Notes on crystals with the zinc-blende structure: band gaps

Below you find the band gaps for 13 crystals with the zinc-blende structure. The numbers are calculated values. We used B3LYP in PySCF 2.15.1. The geometry of each crystal was relaxed earlier, using PBE. The mean atomic mass is listed for comparison. It is worked out from the formula alone.

\begin{tabular}{lrr}
\hline
crystal & band gap (eV) & mean atomic mass (u) \\
\hline
InN & 0.67 & 64.4 \\
GaAs & 1.12 & 72.3 \\
CdSe & 1.56 & 95.7 \\
SiGe & 1.84 & 50.4 \\
ZnTe & 2.19 & 96.5 \\
ZnO & 2.36 & 40.7 \\
ZnSe & 2.39 & 72.2 \\
BP & 2.77 & 20.9 \\
GaN & 3.02 & 41.9 \\
SiC & 3.08 & 20.0 \\
ZnS & 3.42 & 48.7 \\
ScN & 4.07 & 29.5 \\
AlN & 5.27 & 20.5 \\
\hline
\end{tabular}

Compare the mean atomic mass with the band gap. On the whole, a higher mean atomic mass comes with a smaller band gap. The tendency does not always hold. For ZnTe the mean atomic mass is 96.5 u, for InN it is 64.4 u. The band gap of ZnTe is 2.19 eV, which is larger than the 0.67 eV of InN.

Here is a group series: AlN 5.27 eV, GaN 3.02 eV, InN 0.67 eV. Only one element is swapped, each time for the next one down. The band gap decreases at each step. The largest band gap belongs to AlN (5.27 eV). The smallest band gap belongs to InN (0.67 eV).